# Calculated band gap and electron affinity of films with (100) faces

Calculated band gap and electron affinity are given for 7 films with (100) faces, using PBE as implemented in CP2K 2026.2. Crystal structures were relaxed beforehand with r2SCAN.

```
crystal        crystal structure             film  band gap (eV)  electron affinity (eV)
BaClF(100)                P4/nmm           10.9 Å          4.918                   1.081
HfO2(100)                   C2/m            6.3 Å          3.122                   2.470
Si5Ge(100)                  Imm2  3.9 Å, H-capped          2.241                   2.843
Si2Ge3Sn(100)              I-4m2  6.1 Å, H-capped          1.096                   3.409
YScN2(100)                P4/nmm            6.7 Å          0.993                   2.118
ScIn2N3(100)              Cmc2_1            5.3 Å          0.818                   4.320
GaInSb2(100)              Pmn2_1            8.9 Å          0.662                   3.885
```

We find the smallest electron affinity for BaClF(100), 1.081 eV, and the largest for ScIn2N3(100), 4.320 eV. A larger band gap mostly goes with a smaller electron affinity, though not in every case. An exception is Si5Ge(100), whose band gap of 2.241 eV exceeds that of YScN2(100) (0.993 eV), yet whose electron affinity (2.843 eV) is larger than that of YScN2(100) (2.118 eV).